**Table of maximum atomic spin moments for crystals of space group P6_3/mmc that contain cobalt**

I used GPAW 26.7.0 with LDA to calculate the maximum atomic spin moments of 6 crystals of space group P6_3/mmc that contain cobalt, and the table lists the results. All structures had first been relaxed using PBEsol. The mean atomic mass is fixed by the formula of each crystal and is therefore not a calculated result.

```
crystal,max. spin moment of an atom (μB),mean atomic mass (u)
CrCoGe,1.3,61.19
CoNi3,1.7,58.75
InCoAu,0.4,123.57
BaCoO3,0.8,48.85
Co,1.6,58.93
MnCoGe,2.2,62.17
```

Of the crystals in the table, MnCoGe has the largest maximum atomic spin moment (2.2 μB) and InCoAu the smallest (0.4 μB). The mean atomic mass does not follow the maximum atomic spin moment in any evident way here.